Computed mean nearest-neighbour distance and work function of films that contain iron

All 11 films that contain iron in the table were run through GPAW with PBE to obtain their mean nearest-neighbour distance and work function.

| crystal | crystal structure | film | mean nearest-neighbour distance (Å) | work function (eV) |
|---|---|---|---|---|
| FeSe(11-20) | NiAs type | 3.8 Å | 2.518 | 5.29 |
| Fe2TeSe(11-20) | P-6m2 | 8.0 Å | 2.532 | 4.88 |
| FeB(001) | Pnma | 8.0 Å | 1.918 | 4.69 |
| CrFeBP(100) | Pmn2_1 | 6.8 Å | 2.123 | 4.68 |
| Fe2CoPd(110) | P4/mmm | 7.8 Å | 2.469 | 4.63 |
| Fe2MoB4(001) | Immm | 18.9 Å | 1.948 | 4.45 |
| Mn2Fe3Ni5(110) | – | 9 Å, Mn at the surface | 2.493 | 4.38 |
| Fe2Au3(001) | – | 10 Å, Fe at the surface | 2.744 | 4.20 |
| Fe5Co2(001) | – | 10 Å, Co at the surface | 2.419 | 4.10 |
| FeCo(100) | C2/m | 4.2 Å | 2.412 | 3.93 |
| Fe4Ni(001) | – | 7 Å, Fe at the surface | 2.451 | 3.84 |

The largest mean nearest-neighbour distance in the table belongs to Fe2Au3(001) (2.744 Å), the smallest mean nearest-neighbour distance to FeB(001) (1.918 Å). Across these crystals, mean nearest-neighbour distance and work function do not follow each other in any evident way.